I calculated the density and mean nearest-neighbour distance of 9 crystals of space group R-3m with PBEsol, using VASP, and the values are collected below. Only the mean atomic mass is not a calculated quantity here, since it follows from the formula.

| crystal | mean atomic mass (u) | density (g/cm³) | mean nearest-neighbour distance (Å) |
|---|---|---|---|
| Ti3NbN4 | 36.57 | 6.32 | 2.114 |
| Al4CoNi2 | 40.61 | 5.27 | 2.422 |
| Cu2O | 47.70 | 3.91 | 1.837 |
| SrPb2P2O8 | 53.23 | 6.70 | 1.754 |
| LaMg2Co9 | 59.83 | 7.51 | 2.481 |
| ErVC2 | 60.56 | 9.01 | 2.179 |
| Zr4WSi5 | 68.92 | 6.26 | 2.619 |
| InAg | 111.34 | 9.21 | 2.927 |
| Lu | 174.97 | 10.63 | 3.345 |

The mean nearest-neighbour distance and the mean atomic mass tend to go together: a larger mean nearest-neighbour distance mostly comes with a higher mean atomic mass. One exception is Ti3NbN4: its mean nearest-neighbour distance is larger than that of SrPb2P2O8 (2.114 Å against 1.754 Å), yet its mean atomic mass is lower (36.57 u against 53.23 u).